## Volume per atom, minimum optical phonon frequency and maximum zone-centre phonon frequency without LO shift, calculated for crystals that contain arsenic

This brief covers 9 crystals that contain arsenic. Their volume per atom, minimum optical phonon frequency and maximum zone-centre phonon frequency without LO shift were calculated with r2SCAN, run in VASP.

| crystal | volume per atom (Å³) | min. optical phonon at Γ (cm⁻¹) | max. phonon at Γ, no LO shift (cm⁻¹) |
|---|---|---|---|
| CdSnAs2 (I-42d) | 28.40 | 45 | 226.47 |
| AlIn3As2P2 (Pmm2) | 25.55 | 56 | 377.11 |
| Al4Sb2AsP (Cm) | 25.42 | 63 | 411.92 |
| GaInAsP (Pmn2_1) | 24.18 | 65 | 353.27 |
| BaBe2As2 (I4/mmm) | 19.84 | 82 | 519.26 |
| CaBe2As2 (P-3m1) | 17.72 | 94 | 477.71 |
| Al3AsPN (Imm2) | 17.07 | 114 | 534.91 |
| NiAs2 (Pa-3) | 15.81 | 109 | 275.23 |
| B3AsP2 (I-4m2) | 12.30 | 221 | 793.04 |

Of all the entries, CdSnAs2 has the largest volume per atom, at 28.40 Å³. The smallest volume per atom, 12.30 Å³, is found for B3AsP2. As a tendency, a larger volume per atom goes with a lower minimum optical phonon frequency. For Al3AsPN and NiAs2 the order is different: Al3AsPN has the larger volume per atom (17.07 Å³ versus 15.81 Å³), while its minimum optical phonon frequency (114 cm⁻¹) is higher than that of NiAs2 (109 cm⁻¹).